Calculations with Tersoff in LAMMPS yielded the density and lattice parameter a of 10 crystals of space group R3m, which are listed below.

```
crystal  density (g/cm³)  a (Å)
SiGe3              4.655  3.959
Si5Ge9             4.350  3.941
Si2Ge3             4.227  3.936
Si3Ge4             4.143  3.931
Si3Ge2             3.627  3.903
Si7Ge              2.748  3.861
Si9Ge              2.665  3.857
Si13Ge             2.570  3.852
Si7C               2.504  3.612
Si3C               2.770  3.343
```

The density is highest for SiGe3 (4.655 g/cm³) and lowest for Si7C (2.504 g/cm³). There is a tendency for the lattice parameter a to increase along with the density: crystals with a higher density mostly have a larger lattice parameter a. One departure from the trend involves Si3C and Si9Ge: Si3C has the higher density of the two (2.770 g/cm³ versus 2.665 g/cm³) but the smaller lattice parameter a (3.343 Å versus 3.857 Å).